The table lists the elastic constant C33 and shear modulus of 21 crystals that contain fluorine. All values were calculated with PET-OMAD-S in UPET.

```
crystal  structure  C33 (GPa)  shear modulus (GPa)
SrIF        P4/nmm      20.12                   14
PbBrF       P4/nmm      41.25                   17
SrZnSbF     P4/nmm      48.26                   19
BeF2        P3_121      52.46                   22
LiPF6          R-3      54.37                   17
SrAgTeF     P4/nmm      58.50                   21
NaHF2       I4/mcm      60.34                   19
CaZnSbF     P4/nmm      61.01                   22
LiF       wurtzite      66.48                   21
BaZnAsF     P4/nmm      68.13                   29
CaAgTeF     P4/nmm      71.39                   23
AgHF2         R-3m      74.50                    4
MgPdF6         R-3      87.94                   29
ZnPdF6         R-3      91.50                   27
NaHF2         R-3m      92.38                   11
BaCuSF      P4/nmm      98.19                   31
Li2HfF6      P-31m     116.54                   37
BaSiF6        R-3m     126.51                   26
YOF           R-3m     194.60                   62
Ag2F     CdI2 type     229.17                   26
ZrSF2       P4/mmm     317.23                   41
```

In most pairs of crystals, the one with the higher elastic constant C33 also had the higher shear modulus. An example that did not follow was NaHF2 (R-3m) against BeF2. The elastic constant C33 was 92.38 GPa for NaHF2 (R-3m) and 52.46 GPa for BeF2, yet the shear modulus of NaHF2 (R-3m) (11 GPa) was lower than that of BeF2 (22 GPa). Likewise, AgHF2 had a higher elastic constant C33 than SrAgTeF, 74.50 GPa compared with 58.50 GPa. Its shear modulus, at 4 GPa, was nevertheless lower than the 21 GPa recorded for SrAgTeF. The 3 crystals that contain strontium averaged 42.29 GPa in elastic constant C33, while all other crystals averaged 105.78 GPa. At the two ends of the range of elastic constant C33 stood ZrSF2 with 317.23 GPa and SrIF with 20.12 GPa.